### Point defects in crystals that contain nitrogen: maximum gap near the Fermi level and maximum atomic spin moment

This entry lists 8 point defects in crystals that contain nitrogen together with their maximum gap near the Fermi level and maximum atomic spin moment, which I obtained from PBEsol0 calculations in VASP 6.6.1. Before these calculations I relaxed the structures with PBEsol.

| crystal | crystal structure | defect | max. gap near the Fermi level (eV) | max. spin moment of an atom (μB) |
|---|---|---|---|---|
| Zr3Si3N8 | R3 | 6.25% S | 2.7 | 0.2 |
| Al2GaN3 | P3m1 | Cd-doped, cell of 24 atoms | 2.5 | 0.2 |
| Si3Ge3N8 | P-6 | 8.33% Al | 4.0 | 0.3 |
| MgZnSi2N4 | Pc | C-doped, cell of 32 atoms | 2.7 | 0.3 |
| Si3N4 | P31c | middle pair of C dopants, cell of 28 atoms | 2.7 | 0.4 |
| Ge3Sn3N8 | R-3m | Ge vacancy (6-fold site), cell of 27 atoms | 0.3 | 0.5 |
| Ge3N4 | P6_3/m | N interstitial, cell of 43 atoms | 3.1 | 0.6 |
| Ga3InN4 | P3m1 | Fe-doped, cell of 32 atoms | 2.5 | 4.0 |

The largest maximum gap near the Fermi level here belongs to Si3Ge3N8 with 8.33% Al, at 4.0 eV. At the other end is the Ge vacancy in Ge3Sn3N8, with 0.3 eV. I see no clear relation between the maximum gap near the Fermi level and the maximum atomic spin moment in this table.